## Computed maximum shift of a host atom and defect formation energy for a set of point defects in crystals that contain oxygen

Listed below are the maximum shift of a host atom and defect formation energy of 17 point defects in crystals that contain oxygen, as obtained from calculations at the MACE-MPA-0 level with MACE 0.3.16.

| crystal | crystal structure | defect | max. shift of a host atom (Å) | defect formation energy (eV) |
|---|---|---|---|---|
| Mg2SiGeO6 | R3 | Mg-on-Ge antisite, cell of 40 atoms | 0.130 | 1.31 |
| BaTiO3 | Pm | O interstitial, cell of 31 atoms | 0.577 | 1.50 |
| GeO2 | P3_121 | Cu interstitial, cell of 28 atoms | 0.172 | 1.56 |
| Zn4SiSnO8 | I-4 | Cu interstitial, cell of 29 atoms | 1.494 | 2.08 |
| Hf4Ti2SiGeO16 | P-4m2 | Ti-on-Hf antisite (site 1 of 3), cell of 24 atoms | 0.064 | 3.08 |
| ScInSi2O7 | C2 | In interstitial, cell of 34 atoms | 0.822 | 3.76 |
| Cd4SiGeO8 | P2/m | Ge interstitial, cell of 29 atoms | 0.598 | 3.92 |
| BaZr2PbO6 | I4mm | Ba interstitial, cell of 31 atoms | 1.337 | 4.21 |
| NaLiNb2O6 | R3 | O vacancy (4-fold site), cell of 39 atoms | 0.252 | 4.29 |
| YNbO4 | P2_1 | O vacancy (site 1 of 4), cell of 23 atoms | 0.490 | 4.64 |
| Zr3HfO8 | P-42m | Cu interstitial, cell of 25 atoms | 0.100 | 4.75 |
| ScAlO3 | R3c | O vacancy, cell of 69 atoms | 0.260 | 5.45 |
| Zr4O | Pm-3m | O vacancy, cell of 39 atoms | 0.012 | 6.21 |
| MgZn3O4 | Amm2 | Mg vacancy, cell of 31 atoms | 0.336 | 6.53 |
| Ga2CdO4 | spinel | Ga vacancy, cell of 27 atoms | 0.310 | 8.72 |
| Si3SnO8 | C2/m | Si vacancy (site 2 of 2), cell of 47 atoms | 0.181 | 11.89 |
| TaNbO5 | C2/m | Nb vacancy, cell of 27 atoms | 3.103 | 12.06 |

No consistent tendency in the maximum shift of a host atom can be read from the defect formation energy for this set of crystals. Only neutral defects are considered, and the energies refer to exchange of atoms with the pure elements.